Values of Debye temperature and elastic constant C44 are given for 18 crystals that contain indium. All were obtained from PBEsol calculations performed with VASP 6.6.1.

| crystal | elastic Debye temperature (K) | C44 (GPa) |
|---|---|---|
| Sc3Ga2InN6 (P3m1) | 644.8 | 96.8 |
| ScInN2 (I4_1/amd) | 605.1 | 136.6 |
| Mg2GaIn3O8 (R-3m) | 479.1 | 58.1 |
| AlGa4InP6 (R3) | 408.4 | 37.9 |
| ScInBi2O6 (R-3) | 364.4 | 45.6 |
| Al2GaIn3P6 (P3m1) | 364.1 | 33.6 |
| InPd5 (P-62m) | 290.7 | 43.8 |
| InAgPt2 (P4/mmm) | 266.8 | 82.1 |
| In2CuAsS2 (I-4m2) | 257.4 | 32.7 |
| AlIn3As4 (P3m1) | 255.5 | 22.6 |
| In4SbAs2P (R3m) | 228.3 | 22.2 |
| In3AgP2Te2 (P-4m2) | 206.0 | 24.8 |
| TmInAg2 (Heusler) | 170.9 | 34.2 |
| KSrIn3P4 (P-43m) | 165.9 | 4.8 |
| In3Te2S (P-3m1) | 161.3 | 15.9 |
| In2Si (antifluorite) | 101.2 | 2.7 |
| InCuO (P4_322) | 93.0 | 7.9 |
| KGaIn2 (F-43m) | 77.6 | 1.1 |

The highest and lowest values of the Debye temperature are those of Sc3Ga2InN6 (644.8 K) and KGaIn2 (77.6 K). A higher Debye temperature tends to accompany a higher elastic constant C44, though not in every case. AlGa4InP6 departs from this tendency: its Debye temperature is higher than that of InAgPt2 (408.4 K against 266.8 K), yet its elastic constant C44 is lower (37.9 GPa against 82.1 GPa). Averaged over the 3 crystals that contain scandium, the Debye temperature is 538.1 K. Over the other crystals it is 235.1 K.